**Calculated maximum atomic spin moment and density of states near the Fermi level of films with (11-20) faces**

The maximum atomic spin moment and density of states near the Fermi level of 9 films with (11-20) faces are listed in the table below. All values were calculated with PBE in GPAW 26.7.0.

\begin{tabular}{lrrrr}
\hline
crystal & crystal structure & film & max. spin moment of an atom (μB) & DOS within 0.2 eV of the Fermi level (states/eV per atom) \\
\hline
Ti5Se2S3(11-20) & – & 8 Å, Se at the surface & 0.781 & 0.684 \\
MnCrTe2(11-20) & P-3m1 & 6.3 Å & 3.753 & 0.693 \\
MnNiGe(11-20) & P6\_3/mmc & 4.1 Å & 3.177 & 0.840 \\
CoCu(11-20) & WC type & 6.2 Å & 1.889 & 1.078 \\
Co3Ge2(11-20) & P-6m2 & 5.9 Å & 1.122 & 1.092 \\
FeNi(11-20) & WC type & 7.5 Å & 2.912 & 1.098 \\
Co2Rh(11-20) & CdI2 type & 6.5 Å & 1.942 & 1.326 \\
CoRh(11-20) & WC type & 8.0 Å & 2.070 & 1.382 \\
NiPt(11-20) & R-3m & 8.1 Å & 0.956 & 1.627 \\
\hline
\end{tabular}

Values of the density of states near the Fermi level range from 0.684 states/eV per atom for Ti5Se2S3(11-20) to 1.627 states/eV per atom for NiPt(11-20). For the crystals considered here, maximum atomic spin moment and density of states near the Fermi level vary largely independently of each other.